Computed longitudinal speed of sound and formation energy of crystals that contain germanium

The table lists the longitudinal speed of sound and formation energy of 11 crystals that contain germanium, calculated with SevenNet-0 in SevenNet.

```
crystal             longitudinal speed of sound (km/s)  formation energy (eV/atom)
Si7GeC8 (P3m1)                                    10.1                       -0.19
Mg4Si2GeSnN8 (P1)                                  8.0                       -0.84
ZrGe2SnO8 (Cmmm)                                   7.4                       -2.02
Hf2SiGeO8 (P2/m)                                   7.1                       -2.76
CeGeO4 (I4_1/a)                                    5.9                       -2.56
Ge3Sn3N8 (P-6)                                     5.8                        0.10
ZnGe2O5 (P-1)                                      5.5                       -1.59
MgSi2Ge2Sn3N8 (P1)                                 5.3                       -0.32
HfIn2GeO7 (Cm)                                     5.1                       -2.13
SiGeSn2N4 (Pma2)                                   5.0                       -0.18
Al2GeSe (I-42d)                                    4.5                       -0.39
```

The formation energy ranges from -2.76 eV/atom for Hf2SiGeO8 up to 0.10 eV/atom for Ge3Sn3N8. The table shows no clear relation between the formation energy and the longitudinal speed of sound. The 5 crystals that contain oxygen have a mean formation energy of -2.21 eV/atom, the others -0.30 eV/atom.